Crystals that contain barium: calculated maximum zone-centre phonon frequency without LO shift, minimum optical phonon frequency and effective hole mass

We calculated maximum zone-centre phonon frequency without LO shift, minimum optical phonon frequency and effective hole mass for 7 crystals that contain barium. The method was r2SCAN, and the program was VASP.

```
crystal            max. phonon at Γ, no LO shift (cm⁻¹)  min. optical phonon at Γ (cm⁻¹)  hole mass (mₑ)
BaO2 (I4/mmm)                                       911                            169.1             2.9
BaCO3 (R3m)                                        1412                            154.4             2.6
BaSn2PbO6 (Amm2)                                    706                            -26.7             1.4
Ba2BiAsO6 (Fm-3m)                                   694                             60.1             0.7
Ba5Se4S (Immm)                                      194                             51.6             0.6
BaPdTe (I4_1md)                                     153                             47.6             0.3
BaBe2P2 (I4/mmm)                                    575                            106.2             0.2
```

For the effective hole mass, BaBe2P2 marks the low end of the table and BaO2 the high end. On the whole, the effective hole mass follows the maximum zone-centre phonon frequency without LO shift upward.

BaCO3 and BaO2 go against the tendency. The maximum zone-centre phonon frequency without LO shift is higher for BaCO3, at 1412 cm⁻¹ against 911 cm⁻¹. Its effective hole mass is still smaller, at 2.6 mₑ against 2.9 mₑ. The mean effective hole mass is 1.9 mₑ among the 4 crystals that contain oxygen. It is 0.4 mₑ among the others. Some entries in the phonon table are negative. These are imaginary frequencies, listed with a minus sign. They show that the structure is unstable as given.